I calculated the elastic constant C44 and Young's modulus of 16 crystals that contain nickel with MACE-MPA-0 in MACE, and the table below lists the results. I took the mean atomic mass from the formula, not from the calculations.

| crystal | structure | C44 (GPa) | mean atomic mass (u) | Young's modulus (GPa) |
|---|---|---|---|---|
| LuNiPtSi2 | I4mm | 59.5 | 97.0 | 115 |
| AlNi2AgTe4 | I-42m | 22.3 | 95.3 | 48 |
| FeNi2Pt | P4mm | 122.6 | 92.1 | 242 |
| NiPd | P-3m1 | 49.5 | 82.6 | 155 |
| InNiCu | I4mm | 59.0 | 79.0 | 78 |
| HfNbNi6 | P-6m2 | 77.7 | 77.9 | 231 |
| Ni3Pd2 | R-3m | 73.0 | 77.8 | 204 |
| TiTaNi4 | F-43m | 109.2 | 77.3 | 240 |
| FeNi4Cu2Pt | P4mm | 108.3 | 76.6 | 201 |
| NiCu2Ag | P4mm | 71.2 | 73.4 | 122 |
| TiNbNi4 | F-43m | 93.4 | 62.6 | 215 |
| MnFeCo3Ni3 | R-3m | 80.7 | 58.0 | 237 |
| Fe6NiCu | P4/mmm | 120.9 | 57.2 | 134 |
| MnFe2Ni | P3m1 | 55.4 | 56.3 | 187 |
| NiSi | P2_13 | 67.5 | 43.4 | 176 |
| Al3NiCu | P3m1 | 74.1 | 40.6 | 194 |

Where the elastic constant C44 is higher, the Young's modulus is usually higher too. The rule is not strict. I note Fe6NiCu as an exception. Against Ni3Pd2, it has the higher elastic constant C44 (120.9 GPa against 73.0 GPa), while its Young's modulus is lower (134 GPa against 204 GPa). Averaged over the 5 crystals that contain iron, the elastic constant C44 is 97.6 GPa. For the rest it is 68.8 GPa.